For 10 crystals of space group P3m1, the minimum direct gap and effective electron mass were obtained from LDA calculations in SIESTA and are collected in the following table. Prior to these calculations, all structures were relaxed at the PBEsol level. The mean atomic mass was obtained from the formula and not from the calculations.

| crystal | minimum direct gap (eV) | electron mass (mₑ) | mean atomic mass (u) |
|---|---|---|---|
| AlGa5As6 | 0.50 | 0.04 | 68.76 |
| AlGaIn4N6 | 0.32 | 0.06 | 53.34 |
| Zn6TeSe4S | 0.45 | 0.10 | 72.32 |
| Zn3Cd3SeS5 | 0.65 | 0.12 | 64.39 |
| MgZn3Te2Se2 | 0.76 | 0.12 | 79.20 |
| MgZnSe2 | 1.67 | 0.13 | 61.91 |
| YScGaN3 | 1.69 | 0.35 | 40.93 |
| YScInN3 | 1.95 | 0.45 | 48.45 |
| HfSi2C3 | 0.96 | 0.69 | 45.12 |
| ScAl5N6 | 2.95 | 0.96 | 21.99 |

The smallest minimum direct gap is obtained for AlGaIn4N6, with 0.32 eV, and the largest for ScAl5N6, with 2.95 eV. In most cases, the effective electron mass is larger where the minimum direct gap is larger. An exception is found for YScGaN3 and HfSi2C3. The minimum direct gap of YScGaN3 is larger (1.69 eV against 0.96 eV), yet its effective electron mass is smaller (0.35 mₑ against 0.69 mₑ). For the 3 crystals that contain scandium, the minimum direct gap averages 2.20 eV, against 0.76 eV for all other entries.